Below are 10 point defects in crystals that contain germanium with their change in volume per atom and density of states near the Fermi level. All values were calculated with PBEsol using GPAW 26.7.0.

| crystal | crystal structure | defect | change in volume (%) | DOS within 0.4 eV of the Fermi level (states/eV per atom) |
|---|---|---|---|---|
| Si3GeC2 | P3m1 | Sb-doped, cell of 24 atoms | 2.772 | 0.215 |
| MnAlGe | P4/nmm | 12.5% Mg | 2.758 | 0.479 |
| Si5Ge2SnC4 | P3m1 | 12.5% P | 0.372 | 0.187 |
| Mo3Ge | Pm-3n | 4.17% W | 0.092 | 0.504 |
| WMoSi2Ge2 | P4mm | 6.25% Ga | 0.037 | 0.197 |
| Si9GeC2 | P3m1 | 11.1% As | -0.154 | 0.217 |
| Ge | diamond | Zn-doped, cell of 54 atoms | -0.263 | 0.107 |
| MoGe2 | Pnma | 6.25% Si | -0.560 | 0.144 |
| Si4GeC | P3m1 | P-doped, cell of 24 atoms | -0.665 | 0.170 |
| Si2GeC | Pmn2_1 | Ga-doped, cell of 32 atoms | -2.107 | 0.159 |

Change in volume per atom ranges from -2.107 % for Ga-doped Si2GeC to 2.772 % for Sb-doped Si3GeC2. Where the change in volume per atom is larger, the density of states near the Fermi level is mostly higher too. Sb-doped Si3GeC2 and Mo3Ge with 4.17% W do not fit. The change in volume per atom is larger for Sb-doped Si3GeC2 (2.772 % against 0.092 %), while the density of states near the Fermi level of Sb-doped Si3GeC2 is lower (0.215 states/eV per atom against 0.504 states/eV per atom). Compare Sb-doped Si3GeC2 and MnAlGe with 12.5% Mg: change in volume per atom 2.772 % and 2.758 %, density of states near the Fermi level 0.215 states/eV per atom and 0.479 states/eV per atom. Similar in one, clearly apart in the other.